Electron affinity and minimum direct gap calculated for films that contain oxygen

What follows is a table of 10 films that contain oxygen. The electron affinity and minimum direct gap given for each were calculated in GPAW with PBEsol.

```
crystal         crystal structure                    film  electron affinity (eV)  minimum direct gap (eV)
Na2ZnSnO4(010)               C2/m                   4.7 Å                    3.95                      0.3
Sr4As2O(100)               I4/mmm                   4.8 Å                    1.98                      0.7
Zn2CdO3(010)                 Imm2                  10.0 Å                    5.39                      0.8
Zn3Se2O(10-10)                  –  10 Å, O at the surface                    4.48                      1.0
ZrSO(001)                   P2_13                  11.4 Å                    2.85                      2.0
SnO2(100)                  rutile                   4.8 Å                    6.19                      2.0
MgSnO3(001)                  C2/m                   6.0 Å                    4.77                      2.3
SnSiO4(110)                C222_1                  10.2 Å                    5.86                      2.7
ZrSiO4(100)                 I-4m2                   9.3 Å                    2.65                      3.1
MgO(001)                rock salt                   8.4 Å                    1.65                      3.6
```

The minimum direct gap spans a range from 0.3 eV for Na2ZnSnO4(010) up to 3.6 eV for MgO(001). In this set of crystals, knowing the minimum direct gap tells us little about the electron affinity. The two show no clear connection. Averaged over the 3 crystals that contain zinc, the minimum direct gap comes to 0.7 eV, compared with 2.3 eV for the rest.